Formation energy and volume per atom of crystals that contain lead

The following table gives calculated values of formation energy and volume per atom for 9 crystals that contain lead. All calculations used SevenNet-0 and were run in SevenNet.

| crystal | structure | formation energy (eV/atom) | volume per atom (Å³) |
|---|---|---|---|
| NaLaTi4Pb2O12 | P-42m | -2.698 | 12.2 |
| HfSnPb2O6 | Fm-3m | -2.009 | 14.1 |
| RePbF6 | R-3m | -2.073 | 14.6 |
| Zr2HfSnPb4O12 | I4mm | -2.240 | 14.8 |
| BaZrSnPbO6 | P4mm | -2.340 | 14.8 |
| NaLaPb2O6 | Amm2 | -1.575 | 15.6 |
| AuGe2Pb2 | Aea2 | 0.046 | 24.9 |
| Si2Ge3Pb | Imm2 | 0.123 | 25.6 |
| KPbAs | P4_2/mmc | 0.025 | 35.3 |

The volume per atom is largest for KPbAs and smallest for NaLaTi4Pb2O12, at 35.3 Å³ and 12.2 Å³ respectively. A larger volume per atom mostly goes with a higher formation energy in this table.

An exception: BaZrSnPbO6 has a larger volume per atom than HfSnPb2O6 (14.8 Å³ and 14.1 Å³), but the formation energy of BaZrSnPbO6, -2.340 eV/atom, is lower than that of HfSnPb2O6, -2.009 eV/atom. Split the table into the 5 crystals that contain oxygen and the rest. The mean volume per atom is 14.3 Å³ for the first group and 25.1 Å³ for the second.